Maximum atomic spin moments computed for a set of crystals of space group C2/m

This table holds the maximum atomic spin moments for 14 crystals of space group C2/m. None of it is measured: the numbers were computed with r2SCAN, using VASP. We did not relax the structures again here. They come from an earlier relaxation with PBE. The mean atomic mass column is taken from the formula, not from any of the runs.

```
crystal    mean atomic mass (u)  max. spin moment of an atom (μB)
Hf2TiNbO8                    52                              0.64
TaV3O8                       38                              1.39
Ba2ZrRuO6                    56                              1.49
Sr2RuPbO6                    58                              1.51
CoCu                         61                              1.90
Mg2FeB6                      19                              2.79
CrGa4                        66                              3.39
Mn3WO8                       40                              3.50
LuFe2O4                      50                              3.79
LuFeAg2O4                    64                              4.11
CaMnTe2                      88                              4.41
MnSnN2                       50                              4.43
CaMnO2                       32                              4.51
MnSnAs2O8                    38                              4.53
```

No crystal in the table has a maximum atomic spin moment above that of MnSnAs2O8 (4.53 μB) or below that of Hf2TiNbO8 (0.64 μB). Plotting the mean atomic mass against the maximum atomic spin moment for this set gives no clear pattern. Not every crystal listed here need exist outside the calculation. Calculations of this kind do not show whether they can all be made, and some exist only on paper.